## Formation energy, volume per atom and density of states near the Fermi level of crystals of space group Pm-3m

Calculations with PBEsol, run in GPAW 26.7.0, provide the formation energy, volume per atom and density of states near the Fermi level of the 9 crystals of space group Pm-3m in the table below. The mean atomic mass in the table follows from the formula rather than from the calculations.

| crystal | formation energy (eV/atom) | volume per atom (Å³) | DOS within 0.2 eV of the Fermi level (states/eV per atom) | mean atomic mass (u) |
|---|---|---|---|---|
| AlSn3N | 0.45 | 20.67 | 0.5 | 79.4 |
| Hg3PbTe4 | -0.12 | 28.62 | 0.5 | 164.9 |
| AlNi3C | -0.23 | 10.41 | 0.4 | 43.0 |
| LuB6 | -0.27 | 9.55 | 0.1 | 34.3 |
| Sc3TlB | -0.40 | 19.83 | 0.9 | 70.0 |
| V4N | -0.52 | 11.83 | 1.2 | 43.6 |
| V4C3N | -0.65 | 8.73 | 0.6 | 31.7 |
| Ca3TlN | -0.71 | 23.25 | 0.7 | 67.7 |
| Ca3GeN | -0.79 | 21.67 | 0.7 | 41.4 |

Crystals with a larger volume per atom mostly have a higher mean atomic mass as well. Compare Ca3TlN with AlSn3N: the volume per atom is 23.25 Å³ for Ca3TlN and 20.67 Å³ for AlSn3N, while the mean atomic mass is 67.7 u and 79.4 u. So the crystal with the larger volume per atom here has the lower mean atomic mass. Of all entries, Hg3PbTe4 has the largest volume per atom, at 28.62 Å³, and V4C3N the smallest volume per atom, at 8.73 Å³.